Here are change in volume per atom and maximum gap near the Fermi level of 16 point defects in crystals that contain aluminium. Every number comes from a PBE calculation in VASP.

```
crystal,crystal structure,defect,change in volume (%),max. gap near the Fermi level (eV)
ScAlO3,R32,16.7% F,3.82,3.58
LaAlO3,I4/mcm,"Ge-doped, cell of 40 atoms",0.76,3.55
TaAlO4,Pbcn,3.12% Cl,2.10,3.23
AlN,zinc blende,6.25% Zn,1.04,3.14
Al5GaN6,Cm,8.33% O,1.64,3.12
AlGa5N6,R3,"Zn-doped, cell of 24 atoms",0.50,1.97
GaAlP2,P3m1,"In-doped, cell of 36 atoms",1.32,1.51
Sc2AlInN4,P2/m,"Pb-doped, cell of 32 atoms",1.75,1.31
Al2In3AsP4,Cm,"Hg-doped, cell of 30 atoms",-0.21,0.94
ScAlIn2N4,P-42m,"Hg-doped, cell of 32 atoms",3.22,0.81
AlInCu2S4,I-4,"Pb-doped, cell of 32 atoms",5.53,0.61
BaAlSiH,P3m1,"Ge-doped, +0.5% biaxial strain in the (0001) plane, cell of 36 atoms",0.06,0.53
Al4SbAs2P,P3m1,"Sn-doped, cell of 32 atoms",2.27,0.46
ScAlN2,R-3m,7.14% Si,7.08,0.33
AlGa2As3,P3m1,"Si-doped, cell of 24 atoms",0.58,0.31
AlGaInN3,P3m1,"Ge-doped, cell of 24 atoms",1.80,0.30
```

- Maximum gap near the Fermi level ranges from 0.30 eV for Ge-doped AlGaInN3 to 3.58 eV for ScAlO3 with 16.7% F.
- Knowing the maximum gap near the Fermi level of a crystal here tells you little about its change in volume per atom.
- 3 of the crystals contain oxygen. Their mean maximum gap near the Fermi level is 3.45 eV, compared with 1.18 eV for the rest.
- The maximum gap near the Fermi level of ScAlO3 with 16.7% F (3.58 eV) is close to that of Ge-doped LaAlO3 (3.55 eV). Their change in volume per atom values, 3.82 % and 0.76 %, are not.